Calculated volume per atom and band gap of crystals that contain rubidium

We calculated the volume per atom and band gap of 10 crystals that contain rubidium. The method was r2SCAN, and the program was VASP 6.6.1. The results are in the table. The mean atomic mass was not a result of the calculations. It followed from the formula.

| crystal | volume per atom (Å³) | mean atomic mass (u) | band gap (eV) |
|---|---|---|---|
| RbBr (zinc blende) | 57.9 | 82.7 | 4.7 |
| Rb2ICl (R-3m) | 42.8 | 83.3 | 4.3 |
| RbBr (rock salt) | 41.6 | 82.7 | 4.9 |
| RbBr (NiAs type) | 41.4 | 82.7 | 4.8 |
| Rb2BrCl (R-3m) | 38.7 | 71.6 | 5.0 |
| RbCl (rock salt) | 36.3 | 60.5 | 5.6 |
| RbAgBr2 (P4/mmm) | 32.4 | 88.3 | 1.7 |
| RbCl (CsCl type) | 30.4 | 60.5 | 5.8 |
| Rb2ClF (R-3m) | 28.5 | 56.3 | 5.5 |
| RbGeF3 (cubic perovskite) | 17.3 | 43.0 | 2.1 |

We saw a tendency in the table. Where the volume per atom was larger, the mean atomic mass was mostly higher too. An exception appeared with RbBr (zinc blende). Its volume per atom of 57.9 Å³ exceeded the 32.4 Å³ of RbAgBr2. Its mean atomic mass of 82.7 u was nonetheless lower than that of RbAgBr2, which was 88.3 u.

Among the crystals that contain bromine, 5 in all, the volume per atom averaged 42.4 Å³. The remaining crystals averaged 31.1 Å³. The largest volume per atom belonged to RbBr (zinc blende). It came to 57.9 Å³. The smallest belonged to RbGeF3, at 17.3 Å³.